Computed change in volume per atom and distance to the site's neighbours for gallium-doped crystals

The following table gives calculated values for 16 gallium-doped crystals. The change in volume per atom and distance to the site's neighbours were computed with HSE06, and all runs were performed with the unnamed code.

| crystal | crystal structure | defect | change in volume (%) | mean distance to neighbours (Å) |
|---|---|---|---|---|
| Ti5Al2C3 | R-3m | Ga-doped, cell of 40 atoms | −0.2 | 2.9607 |
| Au5Sn | R32 | Ga-doped, cell of 24 atoms | 0.1 | 2.9471 |
| AlPt3 | Cu3Au type | Ga-doped, cell of 32 atoms | 0.2 | 2.7586 |
| Zn4BeTe2Se3 | Imm2 | Ga-doped, cell of 30 atoms | 1.3 | 2.6580 |
| CaRu4Sn6 | I-42m | Ga-doped, cell of 33 atoms | −0.5 | 2.6527 |
| CuAgHgGeTe4 | I-4 | Ga-doped, cell of 32 atoms | −0.1 | 2.6334 |
| AlCo2Si2 | P-3m1 | Ga-doped, cell of 45 atoms | 0.6 | 2.5754 |
| BeCdGe2As4 | I-4 | Ga-doped, cell of 40 atoms | −0.1 | 2.4735 |
| Cu2ZnSnSe4 | I-4 | Ga-doped, cell of 32 atoms | 2.4 | 2.4596 |
| CaNiGe | P4/nmm | Ga-doped, cell of 24 atoms | 0.7 | 2.4349 |
| Al3InBAs5 | R3m | Ga-doped, cell of 40 atoms | −1.2 | 2.4190 |
| TaC | rock salt | Ga-doped, cell of 54 atoms | −0.2 | 2.2081 |
| Cd2SnO4 | Pbam | Ga-doped, cell of 28 atoms | 0.2 | 2.1591 |
| Sr2SnO4 | Cmce | Ga-doped, cell of 28 atoms | −1.7 | 1.9860 |
| WB2 | P6_3/mmc | Ga-doped, cell of 48 atoms | 2.7 | 1.9119 |
| Y2C3N6 | C2/m | Ga-doped, cell of 33 atoms | 2.2 | 1.7230 |

No clear relation between change in volume per atom and distance to the site's neighbours is apparent in this table. Among all entries, the change in volume per atom is largest for Ga-doped WB2, with 2.7 %, and smallest for Ga-doped Sr2SnO4, with −1.7 %.